# Table of mean nearest-neighbour distance and density of states near the Fermi level for crystals of space group P4/mmm

Listed are 12 crystals of space group P4/mmm with their mean nearest-neighbour distance and density of states near the Fermi level, all calculated with PBEsol as implemented in VASP.

<table>
<tr><th>crystal</th><th>mean nearest-neighbour distance (Å)</th><th>DOS within 0.2 eV of the Fermi level (states/eV per atom)</th></tr>
<tr><td>HfNbC2</td><td>2.26</td><td>0.3</td></tr>
<tr><td>ZnGa2GeO6</td><td>1.97</td><td>0.4</td></tr>
<tr><td>ZrMoC2</td><td>2.23</td><td>0.4</td></tr>
<tr><td>MnPd</td><td>2.67</td><td>0.4</td></tr>
<tr><td>Sr2CeWS6</td><td>2.63</td><td>0.5</td></tr>
<tr><td>Ga3Co</td><td>2.53</td><td>0.5</td></tr>
<tr><td>LaPbBi2</td><td>3.44</td><td>0.6</td></tr>
<tr><td>LiLaAg2</td><td>3.08</td><td>0.6</td></tr>
<tr><td>Mn6GeSnC2</td><td>2.05</td><td>0.7</td></tr>
<tr><td>InRe6GeC2</td><td>2.21</td><td>1.0</td></tr>
<tr><td>Zr2NiPd</td><td>2.78</td><td>1.2</td></tr>
<tr><td>Co2Ag</td><td>2.51</td><td>1.8</td></tr>
</table>

- Sorting by mean nearest-neighbour distance does not bring the densities of states near the Fermi level into any clear order.
- The mean nearest-neighbour distance barely separates Ga3Co (2.53 Å) from Co2Ag (2.51 Å). The density of states near the Fermi level does: 0.5 states/eV per atom against 1.8 states/eV per atom.
- Among these crystals, the largest mean nearest-neighbour distance belongs to LaPbBi2 and the smallest mean nearest-neighbour distance to ZnGa2GeO6.

The calculations cover crystals that may never have been made. They do not show which of them can be prepared.